This table collects 8 crystals of space group R-3m together with their exciton binding energies. The values come from calculations with HSE06+BSE, run in VASP. A different method, HSE06, was used earlier to relax the crystal structures. The mean atomic mass is worked out from the formula, not from the calculations.

```
crystal,binding energy of the lowest direct exciton (eV),mean atomic mass (u)
LiN3,3.37,12.24
MgCN2,1.40,16.08
NaN3,4.02,16.25
KN3,4.08,20.28
BaSiF6,1.66,34.93
BaGeF6,2.27,40.49
BaSnF6,2.15,46.25
RePbF6,2.76,63.42
```

Of all the crystals in the table, KN3 has the largest exciton binding energy, 4.08 eV, and MgCN2 has the smallest, 1.40 eV. For this set of crystals, there is no clear link between the mean atomic mass and the exciton binding energy. Averaged over the 3 crystals that contain barium, the exciton binding energy is 2.03 eV. Over all the others, it is 3.13 eV.